**Crystals of two elements compared by net spin moments per atom**

For this exercise we calculated the net spin moments per atom of 11 crystals of two elements with PBEsol, using FLEUR, and collected the results in the table. Keep in mind that the geometries come from an r2SCAN relaxation carried out beforehand. Mind that the mean atomic mass was not calculated in the same sense as the other columns: it is fixed by the chemical formula.

```
crystal   structure  net moment per atom (μB)  mean atomic mass (u)
VAg3         P4/mmm                     0.000                 93.64
MnFe      CsCl type                     1.833                 55.39
GaFe5          Cmmm                     1.904                 58.16
Mn3Ga    Cu3Au type                     2.149                 58.63
CoPd3          C2/c                     0.766                 94.55
CoPd           R-3m                     0.000                 82.68
MnO       rock salt                     2.368                 35.47
CoO       rock salt                     1.457                 37.47
InFe5          Cmmm                     2.031                 65.67
CrPd4          I4/m                     0.644                 95.54
MnIr         P4/mmm                     0.000                123.58
```

Compare the net spin moment per atom with the mean atomic mass: where the first is larger, the second is usually lower. A counterexample is found in Mn3Ga and CoO: 2.149 μB against 1.457 μB in net spin moment per atom, so Mn3Ga has the larger net spin moment per atom, but 58.63 u against 37.47 u in mean atomic mass, so its mean atomic mass is higher. Another case that goes against the trend involves CoPd3 and CoPd. Although the net spin moment per atom of CoPd3 (0.766 μB) is larger than that of CoPd (0.000 μB), the mean atomic mass of CoPd3 (94.55 u) is higher than that of CoPd (82.68 u). Averaged over the 3 crystals that contain iron, the net spin moment per atom is 1.923 μB. For the remaining crystals the average is 0.923 μB.